**Maximum shift of a host atom, defect formation energy and outward shift of the neighbours computed for a set of point defects in crystals that contain germanium**

This table records the maximum shift of a host atom, defect formation energy and outward shift of the neighbours obtained for 12 point defects in crystals that contain germanium. All values were calculated with PET-MAD-S 1.6 in UPET 0.3.1.

| crystal | crystal structure | defect | max. shift of a host atom (Å) | defect formation energy (eV) | mean outward shift of neighbours (Å) |
|---|---|---|---|---|---|
| Li2CdSiGe2 | R3m | Si vacancy, cell of 23 atoms | 2.2 | 0.5 | −0.535 |
| Ge4Sn | Imm2 | Sn vacancy, cell of 29 atoms | 0.5 | 2.7 | −0.458 |
| GeSn | P3m1 | Sn vacancy (site 2 of 4), cell of 31 atoms | 0.5 | 2.7 | −0.406 |
| Si2Ge | C2/m | Ge vacancy, −3% biaxial strain in the (001) plane, cell of 35 atoms | 0.5 | 3.1 | −0.356 |
| Si5Ge | Imm2 | Si vacancy (next to 2 Ge and 2 Si), cell of 29 atoms | 0.3 | 3.7 | −0.240 |
| Si3Ge | P3m1 | Si vacancy (next to 1 Ge and 3 Si), −1.5% biaxial strain in the (0001) plane, cell of 35 atoms | 0.3 | 3.7 | −0.167 |
| ZnGeAs2 | I-42d | Ge vacancy, cell of 31 atoms | 0.1 | 3.3 | −0.130 |
| SiGe4 | C2/m | Si-on-Ge antisite (site 3 of 4), cell of 30 atoms | 0.0 | 0.0 | −0.046 |
| TiSiGe | F222 | Ti vacancy (next to 4 Ge and 6 Si), cell of 35 atoms | 0.2 | 3.5 | −0.027 |
| TiReGe | P-62m | Ge-on-Ti antisite, cell of 27 atoms | 0.2 | 3.3 | −0.004 |
| GeSeS | – | Se-on-S antisite, sheet, cell of 48 atoms | 0.0 | 0.2 | 0.015 |
| SiGe2Sn | R3m | Ge-on-Si antisite, cell of 28 atoms | 0.1 | −0.1 | 0.057 |

The largest outward shift of the neighbours was found for the Ge-on-Si antisite in SiGe2Sn, at 0.057 Å. The smallest outward shift of the neighbours belonged to the Si vacancy in Li2CdSiGe2, at −0.535 Å. Maximum shift of a host atom and outward shift of the neighbours tended to move in opposite directions: where the maximum shift of a host atom was larger, the outward shift of the neighbours was mostly smaller. Against this tendency, the outward shift of the neighbours of the Ti vacancy in TiSiGe (−0.027 Å) was larger than that of the Ge vacancy in ZnGeAs2 (−0.130 Å), even though its maximum shift of a host atom was larger (0.2 Å against 0.1 Å). Each defect was neutral, and its energy was calculated for atoms exchanged with the pure elements.